Below are 11 crystals of space group P6_3mc. Their density and volume per atom come from calculations with rigid-ion Morse, run in LAMMPS 22 Jul 2025. Unlike the other columns, the mean atomic mass was not computed. It is simply read off from the formula.

```
crystal  mean atomic mass (u)  density (g/cm³)  volume per atom (Å³)
MgZn4O5                    37             5.19                11.714
Mg2ZnO3                    27             3.76                11.916
Mg2SiO4                    20             3.00                11.122
GeSnO4                     43             2.86                24.673
MgO                        20             2.76                12.120
SnSiO4                     35             2.59                22.530
TiSnO4                     38             2.45                26.013
SiGeO4                     27             2.42                18.862
TiGeO4                     31             2.32                22.016
Li6MgO4                    12             2.15                 9.126
TiSiO4                     23             1.94                20.011
```

The largest volume per atom in this set belongs to TiSnO4, and the smallest volume per atom belongs to Li6MgO4. Their values are 26.013 Å³ and 9.126 Å³. Most crystals with a higher mean atomic mass also have a larger volume per atom. This is a tendency, not a strict rule. Not every pair fits. Compare MgZn4O5 (mean atomic mass 37 u, volume per atom 11.714 Å³) with TiSiO4 (mean atomic mass 23 u, volume per atom 20.011 Å³). The mean atomic mass is higher for MgZn4O5, and yet the volume per atom is smaller. It helps to look at a subset. Among the crystals, 5 contain magnesium. Their mean volume per atom is 11.200 Å³, against 22.351 Å³ for the remaining ones. Down the group, the volume per atom increases at every step: TiSiO4 20.011 Å³, TiGeO4 22.016 Å³, TiSnO4 26.013 Å³.